# Computed density, minimum direct gap and mean nearest-neighbour distance for crystals of three elements

Using vdW-DF-cx in SIESTA 5.4.2, we calculated the density, minimum direct gap and mean nearest-neighbour distance of 10 crystals of three elements, and the results are listed below. The mean atomic mass is not a calculated result. It follows directly from the formula.

| crystal | structure | density (g/cm³) | minimum direct gap (eV) | mean nearest-neighbour distance (Å) | mean atomic mass (u) |
|---|---|---|---|---|---|
| AlInO3 | I4/mcm | 6.244 | 0.7 | 1.953 | 37.96 |
| WMoSe4 | P-6m2 | 7.965 | 1.3 | 2.554 | 99.28 |
| GaCuO2 | R-3m | 6.136 | 1.5 | 1.897 | 41.32 |
| GeSnO2 | Cmc2_1 | 5.807 | 1.8 | 2.033 | 55.83 |
| Rb2TeCl6 | Fm-3m | 3.164 | 2.6 | 2.810 | 56.80 |
| K3NbO8 | I-42m | 3.099 | 2.9 | 1.847 | 28.18 |
| Ba2Br2O | Ibam | 4.860 | 3.5 | 2.828 | 90.09 |
| Cs3BrCl2 | Immm | 3.484 | 4.7 | 3.476 | 91.59 |
| K2GeF6 | P-3m1 | 3.338 | 5.6 | 2.075 | 29.42 |
| KNaF2 | R-3m | 2.580 | 6.2 | 2.480 | 25.02 |

The table spans minimum direct gap values from 0.7 eV for AlInO3 up to 6.2 eV for KNaF2. There is a general tendency for the density to be lower in crystals whose minimum direct gap is larger.

Exceptions exist. For Ba2Br2O, the minimum direct gap is 3.5 eV and the density 4.860 g/cm³, for Rb2TeCl6 they are 2.6 eV and 3.164 g/cm³, so the minimum direct gap of Ba2Br2O is larger while its density is higher. The 3 crystals that contain potassium have a mean minimum direct gap of 4.9 eV. The rest average 2.3 eV.